**The ionisation energy and band gap of films that contain oxygen**

Below, 10 films that contain oxygen are compared by their ionisation energy and band gap, each calculated with RPBE as implemented in VASP 6.6.1. All calculations start from structures that had already been relaxed with PBE.

```
crystal         crystal structure                     film  ionisation energy (eV)  band gap (eV)
InCu3O2(0001)                R-3m                    6.5 Å                     4.5          0.933
LaCuSO(100)                P4/nmm                    6.0 Å                     3.5          0.935
In2O3(0001)                     –  10 Å, In at the surface                     6.2          1.425
ZnO(110)              zinc blende                    4.9 Å                     5.7          1.544
TiSiO4(110)                I4_1md                    6.6 Å                     7.6          2.091
PbAs2O6(11-20)              P-31m                    7.5 Å                     7.2          2.934
HfO2(100)                P4_2/nmc                    9.0 Å                     4.9          3.070
SiO2(110)                  rutile                   15.0 Å                     7.8          3.759
YAlO3(11-20)                 R-3c                   10.6 Å                     6.3          4.064
SiGeO4(100)                    C2                    4.2 Å                     8.0          4.189
```

Of all entries, SiGeO4(100) shows the highest ionisation energy, 8.0 eV, and LaCuSO(100) the lowest, 3.5 eV. Looking down the table, the crystals with a higher ionisation energy mostly show a larger band gap as well. In2O3(0001) does not fit this tendency: its ionisation energy is higher than that of HfO2(100) (6.2 eV against 4.9 eV), yet its band gap is smaller (1.425 eV against 3.070 eV). With an ionisation energy of 6.2 eV for In2O3(0001) and 6.3 eV for YAlO3(11-20), the two are almost alike in this respect, but their band gap is quite different: 1.425 eV against 4.064 eV.